Listed below are 9 films that contain chromium. For each, the net spin moment per atom and work function were obtained by calculation with PBE in CP2K 2026.2. The crystal structures had previously been relaxed with PBEsol.

| crystal | crystal structure | film | net moment per atom (μB) | work function (eV) |
|---|---|---|---|---|
| LiCrPBr(11-20) | P3m1 | 3.5 Å | 0.8 | 4.823 |
| CrSb(10-10) | NiAs type | 10.3 Å | 1.5 | 4.788 |
| CrCuS2(11-20) | R3m | 3.5 Å | 0.8 | 4.666 |
| CrPtSb2(10-10) | P-3m1 | 7.1 Å | 0.8 | 4.654 |
| CrTe(11-20) | NiAs type | 4.0 Å | 2.0 | 4.230 |
| CrSb2(001) | Pnnm | 7.8 Å | 1.1 | 4.154 |
| CrSe(11-20) | NiAs type | 5.5 Å | 1.8 | 4.124 |
| NaCrSe2(11-20) | R-3m | 5.6 Å | 0.8 | 4.029 |
| TiCrN2(110) | P4/mmm | 4.2 Å | 0.5 | 3.150 |

Of all crystals listed, CrTe(11-20) has the largest net spin moment per atom (2.0 μB) and TiCrN2(110) the smallest (0.5 μB). No systematic dependence of the work function on the net spin moment per atom can be discerned among the crystals listed.